## Calculated density of states near the Fermi level and volume per atom for crystals that contain indium

The table below lists the density of states near the Fermi level and volume per atom of 10 crystals that contain indium. I calculated all values with LDA in VASP.

| crystal | DOS within 0.2 eV of the Fermi level (states/eV per atom) | volume per atom (Å³) |
|---|---|---|
| InBi3N4 (Pm-3m) | 0.202 | 15.3 |
| Ga2InAsN2 (P3m1) | 0.116 | 15.8 |
| ZrInIr4 (F-43m) | 0.807 | 16.4 |
| InPt2As (Pmn2_1) | 0.289 | 17.5 |
| In2PdSi2 (P-3m1) | 0.342 | 19.8 |
| In2AgAu (Cmmm) | 0.288 | 20.1 |
| In4As3N (Amm2) | 0.165 | 23.9 |
| CaIn2 (P6_3/mmc) | 0.151 | 25.0 |
| InSb (I-4m2) | 0.395 | 26.1 |
| Al2In2Sb3P (R3m) | 0.052 | 28.8 |

In this table I find no clear connection between the density of states near the Fermi level and the volume per atom. Of all the crystals in the table, Al2In2Sb3P has the largest volume per atom, 28.8 Å³. The smallest volume per atom, 15.3 Å³, belongs to InBi3N4.